This memo reports the elastic constant C12 and linear thermal expansion coefficient at 300 K of 17 crystals of space group P6_3/mmc. All values were calculated with PBEsol using VASP.

```
crystal,C12 (GPa),linear thermal expansion at 300 K (×10⁻⁶/K)
KAuTe,50,27
RbAuTe,51,24
KZnSb,28,23
Li3Sb,16,18
BaLiAs,17,15
BaLiBi,12,14
BaLiSb,14,14
NaNbS2,52,11
TiBeSi,71,8
CoAgO2,110,7
InAgO2,73,6
ScAgO2,69,6
InAuO2,81,6
ZrOs2,225,6
YN,146,6
Nb2BAs,124,6
ReB2,173,4
```

The linear thermal expansion coefficient at 300 K ranges from 4 ×10⁻⁶/K for ReB2 to 27 ×10⁻⁶/K for KAuTe. The linear thermal expansion coefficient at 300 K tends to decrease as the elastic constant C12 increases. Crystals whose elastic constant C12 is higher mostly show a smaller linear thermal expansion coefficient at 300 K.

The tendency is not followed by KAuTe and BaLiBi. Here KAuTe has the higher elastic constant C12, 50 GPa compared with 12 GPa, while its linear thermal expansion coefficient at 300 K of 27 ×10⁻⁶/K is larger than the value of 14 ×10⁻⁶/K for BaLiBi. For RbAuTe and NaNbS2, the elastic constant C12 differs only slightly (51 GPa against 52 GPa), whereas the linear thermal expansion coefficient at 300 K differs markedly (24 ×10⁻⁶/K against 11 ×10⁻⁶/K).